**Ionisation energy, electron affinity and minimum direct gap of films that contain hafnium**

Calculated ionisation energy, electron affinity and minimum direct gap of 6 films that contain hafnium are given below. Method: vdW-DF-cx. Program: SIESTA. Geometry relaxation was done separately, with PBEsol.

| crystal | crystal structure | film | ionisation energy (eV) | electron affinity (eV) | minimum direct gap (eV) |
|---|---|---|---|---|---|
| Hf2TiSi3C6(11-20) | – | 10 Å, Ti at the surface | 3.85 | 3.308 | 0.78 |
| HfSiO4(110) | F-43m | 11.6 Å | 5.28 | 4.385 | 0.89 |
| HfSiC2(11-20) | – | 10 Å, Hf at the surface | 3.52 | 2.740 | 0.96 |
| HfTiO4(010) | P2_12_12 | 7.6 Å | 6.34 | 3.727 | 2.62 |
| ZrHfO4(110) | I4_1/a | 7.1 Å | 5.75 | 2.253 | 3.56 |
| HfO2(100) | P4_2/nmc | 7.1 Å | 5.73 | 2.027 | 3.77 |

The largest minimum direct gap belongs to HfO2(100), at 3.77 eV. The smallest belongs to Hf2TiSi3C6(11-20), at 0.78 eV. As a tendency, minimum direct gap is smaller in crystals whose electron affinity is larger.

The tendency does not hold for HfSiO4(110) and Hf2TiSi3C6(11-20). Although the electron affinity of HfSiO4(110) (4.385 eV) is larger than that of Hf2TiSi3C6(11-20) (3.308 eV), its minimum direct gap (0.89 eV) is larger than that of Hf2TiSi3C6(11-20) (0.78 eV). The 3 crystals that contain silicon have a mean minimum direct gap of 0.88 eV, the others one of 3.32 eV.